For 12 gold-doped crystals, the substitution energy, change in volume per atom and distance to the site's neighbours were calculated with UPET at the PET-MAD-S 1.6 level and are given in the table.

| crystal | crystal structure | defect | substitution energy (eV) | change in volume (%) | mean distance to neighbours (Å) |
|---|---|---|---|---|---|
| Ca2Mg3In | R-3m | Au-doped, cell of 24 atoms | -1.131 | -3.05 | 2.9612 |
| TaCo2Ir | P4/mmm | Au-doped, cell of 32 atoms | 1.172 | 0.48 | 2.6614 |
| Pd2Si | I4/mmm | Au-doped, +1.5% biaxial strain in the (001) plane, cell of 24 atoms | 1.229 | 0.53 | 2.7278 |
| WMo7 | Im-3m | Au-doped, cell of 32 atoms | 1.325 | 0.01 | 2.7899 |
| HgZnTe2 | R3m | Au-doped, cell of 28 atoms | 1.339 | 0.12 | 2.7501 |
| Pt2MoSi3 | Pmc2_1 | Au-doped, cell of 24 atoms | 1.634 | 0.64 | 2.5388 |
| NiRuSi4 | P4/mmm | Au-doped, cell of 24 atoms | 1.635 | 2.24 | 2.5561 |
| PbTe | rock salt | Au-doped, cell of 32 atoms | 1.722 | -1.97 | 3.1395 |
| Ba2CuHgO4 | P4/mmm | Au-doped, cell of 32 atoms | 1.859 | 3.02 | 2.0323 |
| HgCdSe2 | P3m1 | Au-doped, cell of 36 atoms | 2.185 | -0.61 | 2.5964 |
| CaMgHf2P4 | P4/mmm | Au-doped, cell of 64 atoms | 2.517 | -0.09 | 2.5957 |
| Mg3CuO4 | Pm-3m | Au-doped, cell of 32 atoms | 2.921 | 3.54 | 2.2771 |

For most crystals in the table, a larger distance to the site's neighbours corresponds to a smaller change in volume per atom. One exception is Au-doped Pd2Si. Its distance to the site's neighbours is larger than that of Au-doped CaMgHf2P4 (2.7278 Å against 2.5957 Å), but its change in volume per atom, 0.53 %, is larger than that of Au-doped CaMgHf2P4, -0.09 %. The distance to the site's neighbours of Au-doped NiRuSi4 is 2.5561 Å and that of Au-doped HgCdSe2 is 2.5964 Å, almost equal. Their changes in volume per atom differ clearly, 2.24 % against -0.61 %.

The energies listed are for neutral defects, where atoms are exchanged with the pure elements.